# Crystals of space group Ama2: mean nearest-neighbour distance, minimum direct gap and density

For 10 crystals of space group Ama2, mean nearest-neighbour distance, minimum direct gap and density were computed at the PBE level using VASP and are summarized in the table. The mean atomic masses listed are formula-based values, not calculation results.

```
crystal	mean nearest-neighbour distance (Å)	mean atomic mass (u)	minimum direct gap (eV)	density (g/cm³)
BaHgGeSe4	2.563	103.8	1.4	5.46
BaCu2SnSe4	2.595	87.4	0.4	5.27
SrCu2SnSe4	2.574	81.2	0.4	5.23
SrTiCu2Se4	2.529	72.3	1.0	4.88
KNbCu2Se4	2.571	71.9	1.5	4.40
CsCuAuCl3	2.548	83.3	1.1	4.37
KVCu2Se4	2.493	66.6	0.9	4.30
MgZnO2	1.969	30.4	1.9	3.94
SiGe	2.397	50.4	0.4	3.81
CaMgO2	2.054	24.1	3.1	2.58
```

In most cases the density is higher where the mean atomic mass is higher. For CsCuAuCl3 and SrTiCu2Se4 the trend does not hold: CsCuAuCl3 has the higher mean atomic mass (83.3 u, 72.3 u for SrTiCu2Se4), and its density of 4.37 g/cm³ is lower than the 4.88 g/cm³ of SrTiCu2Se4. The volume per atom of CsCuAuCl3 (31.62 Å³) exceeds that of SrTiCu2Se4 (24.62 Å³). Because density is mean atomic mass over volume per atom, this is why CsCuAuCl3 is less dense although its atoms are heavier.